Computed Poisson's ratio, volume per atom and Young's modulus of crystals that contain tungsten

Using SevenNet 0.13.0 at the SevenNet-l3i5+D3(BJ) level, we obtain the Poisson's ratio, volume per atom and Young's modulus of 13 crystals that contain tungsten, listed in the table.

```
crystal	Poisson's ratio	volume per atom (Å³)	Young's modulus (GPa)
Rb3W2Cl9 (P6_3/mmc)	0.3133	26.718	17
WS2 (P6_3/mmc)	0.2838	17.517	73
W3MoTe2Se6 (Pm)	0.3405	21.205	49
WMo3S8 (Pm)	0.2908	17.303	84
W2Mo2SeS7 (P3m1)	0.3004	17.714	70
WMo2Se3S3 (Cm)	0.2914	18.222	78
WMo3Te2S6 (Pm)	0.3556	18.996	54
W3MoSe2S6 (Cm)	0.2932	17.807	76
WMo3Te2Se6 (Pm)	0.3386	21.117	47
WS2 (R3m)	0.2813	17.317	84
WMo3Te2Se4S2 (Pm)	0.3458	20.410	46
WMoTeSe3 (C2/m)	0.3226	20.935	54
WMo3Te2SeS5 (Pm)	0.3433	19.214	55
```

Averaging over the 9 crystals that contain sulfur, we obtain a Young's modulus of 69 GPa. The remaining crystals average 42 GPa. Crystals with a higher Young's modulus mostly have a smaller volume per atom. A case that does not fit is the comparison of W3MoTe2Se6 (Young's modulus 49 GPa, volume per atom 21.205 Å³) with WMo3Te2Se4S2 (Young's modulus 46 GPa, volume per atom 20.410 Å³), where the higher Young's modulus is accompanied by a larger volume per atom.